# Computed work function and density of states near the Fermi level of films with (110) faces

For 10 films with (110) faces I ran r2SCAN+rVV10 calculations in VASP. The table gives the resulting work function and density of states near the Fermi level. The geometries come from an earlier r2SCAN relaxation.

```
crystal,crystal structure,film,work function (eV),DOS within 0.2 eV of the Fermi level (states/eV per atom)
Ir(110),fcc,12.2 Å,5.059,1.2
NiSi(110),Pmmn,8.8 Å,4.897,0.2
Cr2In(110),I4/mmm,6.4 Å,4.673,0.9
Al3Ru2(110),I4/mmm,6.5 Å,4.656,0.5
TaC(110),zinc blende,17.0 Å,4.192,0.3
LiRh2As(110),Heusler,10.3 Å,4.134,0.4
Cd(110),I4/mmm,13.6 Å,3.983,0.3
LiMgPdSn(110),F-43m,6.8 Å,3.978,0.4
ScS(110),rock salt,9.1 Å,3.008,0.7
HfTiN2(110),P4/mmm,8.8 Å,2.230,0.5
```

I find no clear relation between the work function and the density of states near the Fermi level in this table. Ir(110) has the highest density of states near the Fermi level in the table, 1.2 states/eV per atom. NiSi(110) has the lowest, 0.2 states/eV per atom.